Calculated values of electron affinity and minimum direct gap for 17 films that contain magnesium are collected in the table. All calculations used PBE+D3(BJ) and were run in CP2K. Geometries come from a separate, earlier relaxation with PBEsol.

| crystal | crystal structure | film | electron affinity (eV) | minimum direct gap (eV) |
|---|---|---|---|---|
| Mg5ZnO6(010) | Cmmm | 19.0 Å | 1.696 | 3.594 |
| K2MgCl4(100) | I4/mmm | 4.9 Å | 1.885 | 5.018 |
| Mg3ZnO4(110) | P4/mmm | 8.5 Å | 2.428 | 2.810 |
| Mg5Zn3Sn2O10(11-20) | – | 8 Å, Sn at the surface | 2.562 | 2.632 |
| MgO(110) | rock salt | 22.3 Å | 2.630 | 2.137 |
| Mg3Zn2O5(001) | Immm | 22.5 Å | 2.860 | 1.404 |
| MgSiN2(110) | I-42d | 4.9 Å | 3.098 | 2.207 |
| Mg2Zn2TeSe3(11-20) | – | 8 Å, Te at the surface | 3.353 | 2.378 |
| Mg2AsI(11-20) | R3m | 6.6 Å | 3.543 | 1.476 |
| MgZnO2(11-20) | P3m1 | 8.2 Å | 3.571 | 2.115 |
| MgZn2O3(11-20) | P3m1 | 4.8 Å | 3.748 | 1.976 |
| Mg2Sn3O8(100) | C2/m | 9.9 Å | 4.055 | 2.680 |
| MgGeN2(11-20) | P3m1 | 8.0 Å | 4.157 | 0.821 |
| Mg2ZnCdO4(11-20) | R-3m | 7.7 Å | 4.173 | 0.464 |
| MgS(110) | rock salt | 5.5 Å | 4.241 | 0.601 |
| MgZn2CdO4(010) | Cm | 8.3 Å | 4.327 | 1.383 |
| MgCd3O4(010) | Amm2 | 13.0 Å | 4.934 | 0.599 |

K2MgCl4(100) has the largest minimum direct gap in the table, at 5.018 eV, and Mg2ZnCdO4(11-20) the smallest, at 0.464 eV. Crystals with a larger electron affinity tend to have a smaller minimum direct gap. The trend does not hold for Mg2Sn3O8(100) relative to Mg3Zn2O5(001). The electron affinity is larger for Mg2Sn3O8(100) (4.055 eV) than for Mg3Zn2O5(001) (2.860 eV), while the minimum direct gap is larger for Mg2Sn3O8(100) (2.680 eV) than for Mg3Zn2O5(001) (1.404 eV). Averaged over the 3 crystals that contain cadmium, the minimum direct gap is 0.815 eV, against 2.275 eV for the rest.